Lattice parameter a and shear modulus for a set of crystals of space group P3m1 that contain iodine

Calculations with the unnamed code at the r2SCAN+rVV10 level furnish the lattice parameter a and shear modulus of the 6 crystals of space group P3m1 that contain iodine collected in the following table. The column giving the mean atomic mass is derived from the formula, not from the calculations.

```
crystal  a (Å)  mean atomic mass (u)  shear modulus (GPa)
CdI2      4.25                122.07                    9
CdPbI4    4.37                137.87                    8
Sn3I5Br   4.45                118.95                    7
Cd2AsI    4.48                106.66                    8
Pb3I5Br   4.54                148.44                    7
PbI2      4.56                153.67                    7
```

The lattice parameter a is largest for PbI2, with 4.56 Å, and smallest for CdI2, with 4.25 Å. The shear modulus and the lattice parameter a broadly move in opposite directions: where the one is higher, the other is usually smaller. Compare Cd2AsI with Sn3I5Br: the shear modulus is higher for Cd2AsI (8 GPa, against 7 GPa), whereas the lattice parameter a is larger (4.48 Å, against 4.45 Å). A mean lattice parameter a of 4.37 Å is found for the 3 crystals that contain cadmium, and one of 4.52 Å for the remaining crystals.